## Single layers: electron affinity, ionisation energy and band gap

What follows is a table of 9 single layers. The electron affinity, ionisation energy and band gap given for each were calculated in the unnamed code with r2SCAN. The geometry of each crystal comes from an earlier relaxation with r2SCAN+D3(BJ), which is a different method from the one used here.

| crystal | electron affinity (eV) | ionisation energy (eV) | band gap (eV) |
|---|---|---|---|
| Zr3Hf2S10 | 5.217 | 6.8 | 1.5 |
| ScSiSe3 | 4.864 | 6.5 | 1.6 |
| WS2 | 3.961 | 5.9 | 2.0 |
| ZrHf2Te2S4 | 5.026 | 5.9 | 0.8 |
| Sn3TeSe8 | 5.170 | 5.7 | 0.6 |
| InTe | 3.709 | 5.7 | 2.0 |
| HfTiSe4 | 5.386 | 5.6 | 0.2 |
| Nb3ReSe8 | 5.333 | 5.5 | 0.2 |
| ZrHfTeS3 | 5.063 | 5.2 | 0.2 |

Of all the crystals in the table, HfTiSe4 has the largest electron affinity, 5.386 eV, and InTe the smallest, 3.709 eV. Crystals with a larger electron affinity tend to have a smaller band gap, though the rule is not without exceptions. Zr3Hf2S10 is an exception: its electron affinity is larger than that of ZrHfTeS3 (5.217 eV against 5.063 eV), yet its band gap is larger, 1.5 eV against 0.2 eV. Compare Zr3Hf2S10 and Sn3TeSe8, whose electron affinity values, 5.217 eV and 5.170 eV, nearly coincide. The band gap is 1.5 eV for Zr3Hf2S10 and 0.6 eV for Sn3TeSe8, a clear difference.